This table covers 11 crystals of two elements. Its columns give the bulk modulus and density, computed with PBE using GPAW.

```
crystal,bulk modulus (GPa),density (g/cm³)
HfRu (CsCl type),197,13.6
CuRh (P4/mmm),184,10.4
NiGe (CsCl type),136,8.3
HgTe (zinc blende),34,7.4
LuMg (CsCl type),45,6.4
NbP (WC type),186,6.4
WSe3 (ReO3 type),77,5.8
Mg3Bi2 (P-3m1),37,5.7
GeC3 (P-4m2),253,5.1
CrSi2 (I4/mmm),200,5.0
MnSe (I-4m2),49,4.5
```

GeC3 has the highest bulk modulus here, 253 GPa. HgTe has the lowest, 34 GPa. The bulk modulus and the density do not track each other here. Knowing one tells you little about the other. HfRu and CrSi2 almost match in bulk modulus: 197 GPa against 200 GPa. In density they differ clearly: 13.6 g/cm³ against 5.0 g/cm³.